Formation energy and minimum direct gap for a set of crystals that contain arsenic: calculated values

The table below lists the formation energy and minimum direct gap of 10 crystals that contain arsenic, calculated with r2SCAN in VASP.

| crystal | formation energy (eV/atom) | minimum direct gap (eV) |
|---|---|---|
| Na3AsS4 (I-43m) | −0.94 | 1.963 |
| Al2GaAsP2 (P3m1) | −0.62 | 2.063 |
| KAsCO (R3m) | −0.60 | 3.604 |
| Al3CuAs2Te2 (P-4m2) | −0.51 | 1.084 |
| AlGa4As5 (R3m) | −0.49 | 1.110 |
| Al3In2SbAs4 (Cm) | −0.45 | 0.741 |
| AlGaIn3As3P2 (Cm) | −0.44 | 0.887 |
| Al3BiAs2 (Imm2) | −0.38 | 0.994 |
| Ag6AsPS8 (Pm) | −0.22 | 1.053 |
| Ge2As2Te3S2 (Cm) | −0.01 | 0.371 |

At the two ends of the range in formation energy are Na3AsS4, with −0.94 eV/atom, and Ge2As2Te3S2, with −0.01 eV/atom. In general, the formation energy is lower where the minimum direct gap is larger, with some exceptions. The tendency does not hold for Ag6AsPS8 and Al3In2SbAs4: with 1.053 eV the minimum direct gap of Ag6AsPS8 is larger than the 0.741 eV of Al3In2SbAs4, while the formation energy of Ag6AsPS8, −0.22 eV/atom, is higher than that of Al3In2SbAs4, −0.45 eV/atom.